The following table covers 13 crystals that contain sodium and gives their band gaps as calculated with PW91 in SIESTA. Before these runs, PBE relaxes each crystal structure. The formula alone sets the mean atomic mass, so this column is not a calculated result.

```
crystal      structure  band gap (eV)  mean atomic mass (u)
KNaPt4Se3S3         Cm           1.00                 97.96
NaScZr2O6        I-42m           2.99                 34.64
Na2TaNbO6         C2/c           3.79                 41.58
NaScHf2O6        I-42m           3.08                 52.09
NaLaTi2O6         Cmmm           1.57                 35.36
NaLiNb2Se6         R32           0.00                 68.96
NaHClF             R3m           4.84                 19.61
NaLaZr2O6         Cmmm           2.57                 44.03
NaLiNb2O6           R3           3.13                 31.17
NaBiO2            P4mm           1.10                 65.99
NaMnO2            C2/m           1.70                 27.48
NaLaSn2O6         Amm2           1.08                 49.53
Na4PdPtAs4        C2/m           0.00                 69.31
```

The band gap and the mean atomic mass mostly move in opposite directions across the table. One exception is Na2TaNbO6 compared with NaMnO2. Its band gap is larger (3.79 eV against 1.70 eV), while its mean atomic mass is higher (41.58 u against 27.48 u).